Below, the gap between filled and empty levels and maximum atomic spin moment of 10 point defects in crystals that contain chlorine are shown. These values were obtained from r2SCAN+D3(BJ) calculations in GPAW.

| crystal | crystal structure | defect | gap between filled and empty levels (eV) | max. spin moment of an atom (μB) |
|---|---|---|---|---|
| BeCl2 | Ibam | 25% Se | 1.30 | 0.382 |
| AlClO | Pmmn | P-doped, cell of 24 atoms | 0.63 | 0.267 |
| Bi2BrClO2 | P4mm | Pb-doped, cell of 24 atoms | 0.13 | 0.189 |
| ZrNCl | R-3m | S-doped, cell of 24 atoms | 0.00 | 0.181 |
| Mg3ICl5 | P31m | Cu interstitial, cell of 28 atoms | 0.87 | 0.205 |
| CuBiSCl2 | Cmcm | 16.7% Zr | 0.34 | 0.560 |
| TaI2Cl2 | Immm | Cu interstitial, cell of 31 atoms | 0.15 | 0.252 |
| BiTeCl | P6_3mc | Se-doped, cell of 24 atoms | 0.00 | 0.173 |
| BiSCl | Pnma | 12.5% Sb | 0.43 | 0.183 |
| MgZnCl4 | P-4m2 | 6.25% Se | 1.25 | 0.389 |

A mean gap between filled and empty levels of 0.23 eV is obtained for the 4 crystals that contain bismuth. The remaining crystals give 0.70 eV. The maximum atomic spin moment and the gap between filled and empty levels tend to rise together. A larger maximum atomic spin moment is mostly found with a larger gap between filled and empty levels. CuBiSCl2 with 16.7% Zr is an exception. Its maximum atomic spin moment is larger than that of the Cu interstitial in Mg3ICl5 (0.560 μB against 0.205 μB). Yet its gap between filled and empty levels, 0.34 eV, is smaller than that of the Cu interstitial in Mg3ICl5, 0.87 eV.